Computed distance to the site's neighbours and change in volume per atom of point defects in crystals that contain germanium

For 11 point defects in crystals that contain germanium, the distance to the site's neighbours and change in volume per atom were calculated at the GFN1-xTB level in tblite 0.8.0. The results are tabulated below.

| crystal | crystal structure | defect | mean distance to neighbours (Å) | change in volume (%) |
|---|---|---|---|---|
| Ge5Sn3 | P-43m | 8.33% C | 2.1038 | -4.931 |
| Si2Ge3 | R3m | 5.56% P | 2.4657 | -0.993 |
| Ge7C | P-43m | N-doped, cell of 32 atoms | 2.3611 | 0.890 |
| Si4Ge7Sn | P3m1 | 6.25% P | 2.6343 | -1.505 |
| Si4GeC5 | P3m1 | Al-doped, cell of 40 atoms | 2.0725 | 0.821 |
| SiGeSn2 | P3m1 | 25% Ga | 2.6231 | 1.425 |
| SiGe | zinc blende | B-doped, cell of 32 atoms | 2.2209 | -2.497 |
| Si9Ge5 | R3m | 3.7% Sb | 2.6393 | 0.630 |
| Si2Ge3Sn | C222 | Al-doped, cell of 24 atoms | 2.4822 | 0.594 |
| GeSn | zinc blende | 25% P | 2.6005 | -0.858 |
| SiGeSn | P3m1 | 25% As | 2.5014 | -0.114 |

SiGeSn2 with 25% Ga came out with the largest change in volume per atom, 1.425 %. At the other end, Ge5Sn3 with 8.33% C gave -4.931 %. The distance to the site's neighbours did not follow the change in volume per atom in any evident way.